This table collects calculated elastic constant C33, volume per atom and elastic constant C44 for 20 crystals of space group P3m1. The calculations used PET-OMat-S and were carried out in UPET. No calculation is needed for the mean atomic mass, which is fixed by the formula.

| crystal | mean atomic mass (u) | C33 (GPa) | volume per atom (Å³) | C44 (GPa) |
|---|---|---|---|---|
| HfTaNbN3 | 82.4 | 324.7 | 11.2 | 160.4 |
| Zr3Hf2NbN6 | 67.3 | 482.5 | 11.8 | 113.0 |
| AlWN2 | 59.7 | 495.6 | 11.2 | 78.3 |
| FeCo8Ni | 58.6 | 272.4 | 10.8 | 74.2 |
| Ta3NbN2 | 110.6 | 398.8 | 13.6 | 71.7 |
| TiNb3Co8 | 66.5 | 324.7 | 12.6 | 69.1 |
| B3BiSbAs | 73.0 | 220.4 | 17.8 | 68.2 |
| AlCoPt | 93.7 | 338.6 | 13.6 | 65.8 |
| TiTaMo | 108.3 | 236.0 | 16.9 | 63.8 |
| CoPdRuSi6 | 48.3 | 199.9 | 14.7 | 56.2 |
| Ga3CoCu | 66.3 | 247.3 | 14.5 | 54.6 |
| CoNiRuSi6 | 43.0 | 222.1 | 13.8 | 47.4 |
| CoCuAg | 76.8 | 209.3 | 13.6 | 36.5 |
| Al4Ga2SbAs5 | 62.0 | 127.7 | 24.7 | 30.4 |
| AlIn2As3 | 80.2 | 105.2 | 27.5 | 26.0 |
| Al3NiCuRu | 50.7 | 285.7 | 13.0 | 25.1 |
| Ge2Pb3C | 129.8 | 79.9 | 28.7 | 18.1 |
| ZnCd2SeS2 | 72.2 | 98.8 | 25.3 | 17.6 |
| Hg8Te3SeS4 | 137.2 | 69.1 | 31.1 | 10.9 |
| Mg5In3 | 58.2 | 61.9 | 24.3 | 0.3 |

- There is a positive tendency: where the elastic constant C33 is higher, the elastic constant C44 is usually higher.
- Compare Al3NiCuRu and CoPdRuSi6: the elastic constant C33 is 285.7 GPa for Al3NiCuRu and 199.9 GPa for CoPdRuSi6, so Al3NiCuRu has the higher elastic constant C33. Its elastic constant C44 is nevertheless lower, at 25.1 GPa against 56.2 GPa.
- A further case concerns AlCoPt and FeCo8Ni. Here AlCoPt has the higher elastic constant C33, 338.6 GPa against 272.4 GPa for FeCo8Ni, and its elastic constant C44 (65.8 GPa) is still lower than that of FeCo8Ni (74.2 GPa).
- HfTaNbN3 shows the highest elastic constant C44 in the table (160.4 GPa). The lowest elastic constant C44 belongs to Mg5In3 (0.3 GPa).